For 7 crystals of three elements, band gaps were computed. The method was LDA, and the program was Quantum ESPRESSO. The table shows the results. These calculations start from structures relaxed with another method, r2SCAN. The mean atomic mass comes from the formula, not from the calculations.

```
crystal	band gap (eV)	mean atomic mass (u)
Au3Pd3Sn2 (Pmm2)	0.0	143
VPb2O4 (I4/mmm)	0.0	76
TaNbN2 (P-3m1)	0.0	75
HfGeO4 (P-4m2)	1.2	53
Al5InN6 (P3m1)	1.5	28
SrTiO3 (I4/mcm)	1.9	37
GaBO3 (R-3c)	4.2	26
```

For the 4 crystals that contain oxygen, the band gap averages 1.8 eV. For the remaining crystals it averages 0.5 eV. Crystals with a larger band gap mostly have a lower mean atomic mass. SrTiO3 does not follow this. Its band gap is larger than that of Al5InN6, 1.9 eV against 1.5 eV. Yet its mean atomic mass is higher: 37 u against 28 u.